**Table of elastic constant C12, elastic constant C44 and formation energy for crystals that contain nitrogen**

The elastic constant C12, elastic constant C44 and formation energy given here for 8 crystals that contain nitrogen were calculated, with MACE-MPA-0 as the method and MACE as the code.

| crystal | structure | C12 (GPa) | C44 (GPa) | formation energy (eV/atom) |
|---|---|---|---|---|
| CuSeCN | R3m | 33 | 4.3 | 0.1692 |
| HfGeN2 | P4/mmm | 92 | 16.2 | -0.5076 |
| Al4Sb2AsN | R3m | 97 | 25.3 | -0.1893 |
| HfNbN2 | P4/mmm | 292 | 54.6 | -1.3871 |
| ZrHfW2N4 | P-6m2 | 143 | 78.0 | -0.7678 |
| Zr3HfV2N6 | P-3m1 | 115 | 80.3 | -1.1949 |
| ZrTi2NbN4 | P4mm | 248 | 85.3 | -1.5374 |
| ZrTiWN3 | P3m1 | 212 | 122.9 | -1.1595 |

Of all entries, CuSeCN has the highest formation energy (0.1692 eV/atom), while ZrTi2NbN4 has the lowest (-1.5374 eV/atom). In most cases, the crystal with the higher elastic constant C12 has the lower formation energy. An example that does not fit is Al4Sb2AsN, whose elastic constant C12 (97 GPa) is higher than that of HfGeN2 (92 GPa), although its formation energy (-0.1893 eV/atom) is higher than that of HfGeN2 (-0.5076 eV/atom). If we take only the 4 crystals that contain zirconium, the mean formation energy is -1.1649 eV/atom, compared with -0.4787 eV/atom for the remaining ones.